## Calculated outward shift of the neighbours, density of states near the Fermi level and maximum shift of a host atom of point defects in crystals that contain phosphorus

Calculations with VASP 6.6.1 at the PBEsol level furnish the outward shift of the neighbours, density of states near the Fermi level and maximum shift of a host atom of the 12 point defects in crystals that contain phosphorus collected in the following table.

| crystal | crystal structure | defect | mean outward shift of neighbours (Å) | DOS within 0.4 eV of the Fermi level (states/eV per atom) | max. shift of a host atom (Å) |
|---|---|---|---|---|---|
| AlGa3PN3 | P3m1 | Al vacancy, cell of 31 atoms | 0.15 | 0.091 | 0.444 |
| Ga3SbAsP | P3m1 | Ga-on-As antisite, cell of 24 atoms | −0.04 | 0.207 | 0.047 |
| Be2Si2As3P | Pm | Si vacancy (next to 3 As and 1 P), cell of 31 atoms | −0.18 | 0.242 | 0.303 |
| ZrZn4As2P2 | P4/mmm | As vacancy (4-fold site), cell of 35 atoms | 0.21 | 0.262 | 0.317 |
| WMoAs2P2 | Cm | Mo vacancy, cell of 35 atoms | −0.05 | 0.277 | 0.124 |
| In3SbPN | P3m1 | N vacancy, cell of 23 atoms | −0.12 | 0.286 | 1.114 |
| NiMoP2 | P-3m1 | Ni-on-Mo antisite, +0.8% biaxial strain in the (0001) plane, cell of 36 atoms | −0.09 | 0.347 | 0.126 |
| MoP | WC type | Mo vacancy, cell of 35 atoms | −0.05 | 0.400 | 0.062 |
| LiFeP | P4/nmm | Fe vacancy, cell of 23 atoms | −0.03 | 0.475 | 0.041 |
| Ta2WMoP4 | Cm | P vacancy (next to 1 Mo, 2 Ta and 3 W), cell of 23 atoms | 0.01 | 0.484 | 0.089 |
| TlAuP2 | R3m | Au-on-P antisite (next to 1 Au and 3 Tl), cell of 28 atoms | 0.19 | 0.501 | 0.548 |
| Rh2P | antifluorite | Rh-on-P antisite, cell of 24 atoms | 0.10 | 0.534 | 0.104 |

No evident connection between the density of states near the Fermi level and the outward shift of the neighbours emerges from these values. At 0.21 Å, the outward shift of the neighbours of the As vacancy in ZrZn4As2P2 is the largest in the table, whereas that of the Si vacancy in Be2Si2As3P, at −0.18 Å, is the smallest.